## Density and mean nearest-neighbour distance of crystals that contain aluminium

Using VASP at the r2SCAN+rVV10 level, the density and mean nearest-neighbour distance were computed for 8 crystals that contain aluminium, and the table below reports them. No calculation is needed for the mean atomic mass, since it follows from the formula alone.

\begin{tabular}{lrrrr}
\hline
crystal & structure & density (g/cm³) & mean nearest-neighbour distance (Å) & mean atomic mass (u) \\
\hline
AlBiO3 & P3m1 & 7.209 & 1.998 & 57 \\
LaYScAlO6 & R3 & 5.335 & 2.019 & 40 \\
AlGa2Sb3 & P3m1 & 5.108 & 2.650 & 89 \\
Al6Se7 & P2\_1/m & 4.311 & 2.520 & 55 \\
AlBSb2 & P-6m2 & 3.912 & 2.390 & 70 \\
AlBSbN & P-6m2 & 3.603 & 1.997 & 43 \\
TiAl3 & I4/mmm & 3.435 & 2.700 & 32 \\
Al3P2N & P3m1 & 2.590 & 2.126 & 26 \\
\hline
\end{tabular}

Looking at the mean nearest-neighbour distance column, TiAl3 stands at the top with 2.700 Å, whereas AlBSbN, at 1.997 Å, has the smallest mean nearest-neighbour distance of the table. Sorting the table by density does not bring the mean nearest-neighbour distance into any recognisable order.